This memo covers 12 elemental crystals. For each one the table gives the Debye temperature, elastic constant C11, mean nearest-neighbour distance and elastic constant C12, calculated with PET-OMat-S in UPET.

```json
[
  {"crystal": "Ca", "structure": "fcc", "elastic Debye temperature (K)": 219.91, "C11 (GPa)": 22.2, "mean nearest-neighbour distance (Å)": 3.90, "C12 (GPa)": 14.3},
  {"crystal": "Te", "structure": "P3_221", "elastic Debye temperature (K)": 141.22, "C11 (GPa)": 32.2, "mean nearest-neighbour distance (Å)": 2.89, "C12 (GPa)": 14.8},
  {"crystal": "Y", "structure": "fcc", "elastic Debye temperature (K)": 198.04, "C11 (GPa)": 46.6, "mean nearest-neighbour distance (Å)": 3.58, "C12 (GPa)": 29.5},
  {"crystal": "Mg", "structure": "P6_3/mmc", "elastic Debye temperature (K)": 357.74, "C11 (GPa)": 53.7, "mean nearest-neighbour distance (Å)": 3.18, "C12 (GPa)": 20.0},
  {"crystal": "Y", "structure": "P6_3/mmc", "elastic Debye temperature (K)": 217.92, "C11 (GPa)": 60.6, "mean nearest-neighbour distance (Å)": 3.56, "C12 (GPa)": 21.7},
  {"crystal": "Sc", "structure": "fcc", "elastic Debye temperature (K)": 297.71, "C11 (GPa)": 63.3, "mean nearest-neighbour distance (Å)": 3.27, "C12 (GPa)": 42.0},
  {"crystal": "Mn", "structure": "fcc", "elastic Debye temperature (K)": 399.13, "C11 (GPa)": 96.5, "mean nearest-neighbour distance (Å)": 2.51, "C12 (GPa)": 64.7},
  {"crystal": "Cu", "structure": "fcc", "elastic Debye temperature (K)": 343.74, "C11 (GPa)": 177.9, "mean nearest-neighbour distance (Å)": 2.55, "C12 (GPa)": 128.9},
  {"crystal": "Hf", "structure": "hcp", "elastic Debye temperature (K)": 246.87, "C11 (GPa)": 181.1, "mean nearest-neighbour distance (Å)": 3.13, "C12 (GPa)": 59.3},
  {"crystal": "Fe", "structure": "bcc", "elastic Debye temperature (K)": 463.32, "C11 (GPa)": 203.6, "mean nearest-neighbour distance (Å)": 2.45, "C12 (GPa)": 81.9},
  {"crystal": "Ni", "structure": "Fd-3m", "elastic Debye temperature (K)": 446.23, "C11 (GPa)": 260.8, "mean nearest-neighbour distance (Å)": 2.42, "C12 (GPa)": 143.7},
  {"crystal": "Ru", "structure": "hcp", "elastic Debye temperature (K)": 525.41, "C11 (GPa)": 537.4, "mean nearest-neighbour distance (Å)": 2.66, "C12 (GPa)": 171.6}
]
```

Sorting the table by Debye temperature puts most crystals in a similar order by elastic constant C11, so a higher Debye temperature usually means a higher elastic constant C11. Not every crystal fits. Compared with Hf, Mg has a higher Debye temperature (357.74 K versus 246.87 K) but a lower elastic constant C11 (53.7 GPa versus 181.1 GPa). Of all entries, Ru shows the highest Debye temperature (525.41 K), while Te shows the lowest Debye temperature (141.22 K).